Using LDA in SIESTA, we computed the ionisation energy and band gap of 8 sheets that contain zirconium. The table summarizes what came out. The structures used here were first relaxed with PBE+D3(BJ). The tabulated values were then calculated on those fixed structures.

\begin{tabular}{lrrr}
\hline
crystal & form & ionisation energy (eV) & band gap (eV) \\
\hline
ZrMo2O8 & single layer & 8.91 & 3.118 \\
ZrS2 & single layer & 6.44 & 0.948 \\
ZrHf2S6 & 2 layers & 6.51 & 0.920 \\
ZrHf3Se8 & single layer & 5.74 & 0.405 \\
ZrHfSe4 & 2 layers & 5.69 & 0.268 \\
ZrHf2Se6 & 4 layers & 5.69 & 0.244 \\
ZrSe3 & single layer & 5.54 & 0.219 \\
ZrSe2 & 5 layers & 5.70 & 0.156 \\
\hline
\end{tabular}

The table shows a positive tendency between ionisation energy and band gap. A higher ionisation energy mostly comes with a larger band gap. A counterexample: ZrSe2 (ionisation energy 5.70 eV, band gap 0.156 eV) and ZrHfSe4 (ionisation energy 5.69 eV, band gap 0.268 eV). The ionisation energy of ZrSe2 is higher, yet its band gap is smaller.